## Calculated work function, density of states near the Fermi level and maximum atomic spin moment of films with (001) faces

For 6 films with (001) faces, the work function, density of states near the Fermi level and maximum atomic spin moment were calculated with LDA using Quantum ESPRESSO 7.5, and the results are given below. All calculations use crystal structures relaxed previously with PBEsol.

| crystal | crystal structure | film | work function (eV) | DOS within 0.2 eV of the Fermi level (states/eV per atom) | max. spin moment of an atom (μB) |
|---|---|---|---|---|---|
| Sr2VO4(001) | – | 13 Å, Sr at the surface | 2.126 | 0.4 | 0.5 |
| SrVPbO4(001) | – | 13 Å, Pb at the surface | 3.058 | 0.4 | 0.5 |
| MnSi(001) | P2_13 | 8.9 Å | 4.566 | 0.7 | 2.4 |
| NbCrC2(001) | – | 9 Å, Cr at the surface | 4.981 | 0.7 | 1.4 |
| FeB(001) | Cmcm | 5.9 Å | 5.330 | 0.9 | 1.5 |
| Ir2Ru3O10(001) | – | 8 Å, Ir at the surface | 5.161 | 0.9 | 0.0 |

MnSi(001) has the largest maximum atomic spin moment, 2.4 μB, while Ir2Ru3O10(001) has the smallest, 0.0 μB. Here the maximum atomic spin moment shows no consistent relation to the work function. Of the crystals, 3 contain oxygen. Their mean maximum atomic spin moment is 0.3 μB, compared with 1.8 μB for the remainder.